For 14 crystals that contain tungsten, the elastic constant C11 and shear modulus given below were calculated with PET-OMAD-S using UPET 0.3.1.

| crystal | C11 (GPa) | shear modulus (GPa) |
|---|---|---|
| WMo2N3 (P-3m1) | 536.80 | 205.16 |
| TaWMo2Si8 (I-4m2) | 406.18 | 150.58 |
| ZrW3Si7Ge (I4mm) | 379.15 | 134.40 |
| Al2W5Mo (P-4m2) | 481.41 | 130.43 |
| WSO6 (P4/mmm) | 519.50 | 130.34 |
| Nb6WP5C2 (P3m1) | 315.29 | 120.74 |
| TiRu5W4 (P4/mmm) | 503.00 | 114.21 |
| HfAlWC (P-6m2) | 298.07 | 106.42 |
| TiWSeS (P3m1) | 255.52 | 101.75 |
| TaWMoAs3 (P-6m2) | 255.98 | 98.65 |
| TaWMoAs3 (P3m1) | 255.88 | 98.56 |
| TiWC (I-4m2) | 451.59 | 89.68 |
| Li2TiWO6 (R3) | 213.40 | 68.72 |
| SrWS4 (I4_1/a) | 59.36 | 13.04 |

The elastic constant C11 and the shear modulus tend to rise together: a higher elastic constant C11 usually means a higher shear modulus. The tendency does not hold for TiRu5W4 and ZrW3Si7Ge. Although TiRu5W4 has the higher elastic constant C11, 503.00 GPa compared with 379.15 GPa, its shear modulus of 114.21 GPa is lower than the 134.40 GPa of ZrW3Si7Ge. Some of the crystals here exist only on paper. Calculations of this type do not decide whether they can be made.